### Density of states near the Fermi level, volume per atom and density of crystals that contain boron: calculated values

Using CP2K at the PBE level, the density of states near the Fermi level, volume per atom and density were worked out for 7 crystals that contain boron, as the table shows.

```json
[
  {"crystal": "InBSb2", "structure": "P-4m2", "DOS within 0.2 eV of the Fermi level (states/eV per atom)": 0.1, "volume per atom (Å³)": 26.88, "density (g/cm³)": 5.70},
  {"crystal": "BSbN2", "structure": "R3m", "DOS within 0.2 eV of the Fermi level (states/eV per atom)": 0.2, "volume per atom (Å³)": 11.30, "density (g/cm³)": 5.90},
  {"crystal": "NbB", "structure": "Cmcm", "DOS within 0.2 eV of the Fermi level (states/eV per atom)": 0.2, "volume per atom (Å³)": 11.57, "density (g/cm³)": 7.44},
  {"crystal": "AlGaB2As4", "structure": "Pmm2", "DOS within 0.2 eV of the Fermi level (states/eV per atom)": 0.3, "volume per atom (Å³)": 19.18, "density (g/cm³)": 4.52},
  {"crystal": "AlGaB2P4", "structure": "Pmm2", "DOS within 0.2 eV of the Fermi level (states/eV per atom)": 0.3, "volume per atom (Å³)": 16.46, "density (g/cm³)": 3.05},
  {"crystal": "TaBC2", "structure": "P3m1", "DOS within 0.2 eV of the Fermi level (states/eV per atom)": 0.4, "volume per atom (Å³)": 10.37, "density (g/cm³)": 8.64},
  {"crystal": "ZnNi3B", "structure": "Pm-3m", "DOS within 0.2 eV of the Fermi level (states/eV per atom)": 0.7, "volume per atom (Å³)": 11.18, "density (g/cm³)": 7.49}
]
```

Crystals with a larger volume per atom mostly had a lower density. A counterexample came from InBSb2 and AlGaB2P4: with 26.88 Å³ the volume per atom of InBSb2 was larger than the 16.46 Å³ of AlGaB2P4, but its density of 5.70 g/cm³ was higher than 3.05 g/cm³. At first sight InBSb2 might have been expected to be the lighter material, since each of its atoms occupied more space than in AlGaB2P4. Its atoms, however, averaged 92.29 u against 30.28 u. With density equal to mean atomic mass over volume per atom, that settled the matter in favour of InBSb2. No crystal in the table exceeded the density of TaBC2, which came to 8.64 g/cm³, and none fell below the 3.05 g/cm³ of AlGaB2P4.